## Band gaps of crystals of space group C2/m that contain nitrogen

Using VASP 6.6.1 with r2SCAN, I obtained band gaps for 7 crystals of space group C2/m that contain nitrogen. These are listed in the table. All structures used here had first been relaxed with LDA. I did not calculate the mean atomic mass. It is taken from the formula of each crystal.

| crystal | mean atomic mass (u) | band gap (eV) |
|---|---|---|
| HfTiN2 | 63.6 | 0.00 |
| Y6ScInN8 | 50.3 | 0.88 |
| Sc2AlIn3N6 | 45.4 | 2.77 |
| Y6ScGaN8 | 47.5 | 0.70 |
| TaW5N6 | 98.7 | 0.00 |
| Zr2CN | 52.1 | 0.00 |
| Y6ScAlN8 | 44.8 | 0.56 |

- The series Y6ScAlN8 0.56 eV, Y6ScGaN8 0.70 eV, Y6ScInN8 0.88 eV shows the band gap rising at each step down the group.
- Crystals with a higher mean atomic mass mostly have a smaller band gap.
- This does not hold for Y6ScInN8 and Y6ScAlN8. Although Y6ScInN8 has the higher mean atomic mass (50.3 u against 44.8 u), its band gap of 0.88 eV is larger than that of Y6ScAlN8, 0.56 eV.
- I separated the 4 crystals that contain scandium from the rest. Their mean band gap is 1.23 eV, that of the rest 0.00 eV.